### Computed transverse speed of sound and refractive index for crystals of space group P4/mmm

The table below gives calculated values of the transverse speed of sound and refractive index for 11 crystals of space group P4/mmm. All calculations used PBE as implemented in VASP 6.6.1.

\begin{tabular}{lrr}
\hline
crystal & transverse speed of sound (km/s) & long-wavelength refractive index \\
\hline
Zr2SnPbO6 & 3.3 & 2.687 \\
Na2TaNbO6 & 4.4 & 2.385 \\
Ba2TaGaO6 & 3.5 & 2.268 \\
Sr2TiSnO6 & 4.2 & 2.237 \\
Ba2TaAlO6 & 3.8 & 2.214 \\
BaSrHf2O6 & 3.6 & 2.122 \\
NaLaHf2O6 & 3.4 & 2.116 \\
CsTlI2 & 0.9 & 2.110 \\
NaLiCl2 & 2.9 & 1.633 \\
Na2BrCl & 2.2 & 1.627 \\
K2BrCl & 1.7 & 1.545 \\
\hline
\end{tabular}

Na2TaNbO6 shows the highest transverse speed of sound in the set, 4.4 km/s, and CsTlI2 the lowest, 0.9 km/s. A higher transverse speed of sound is, for most entries, accompanied by a higher refractive index.

Exceptions do occur. Ba2TaAlO6 has a higher transverse speed of sound than Zr2SnPbO6 (3.8 km/s against 3.3 km/s), yet its refractive index is lower (2.214 against 2.687). Nor does the tendency hold for Na2BrCl and CsTlI2. Here the transverse speed of sound of Na2BrCl, 2.2 km/s, is higher than the 0.9 km/s of CsTlI2, but the corresponding refractive index values are 1.627 and 2.110, so the refractive index of Na2BrCl is lower.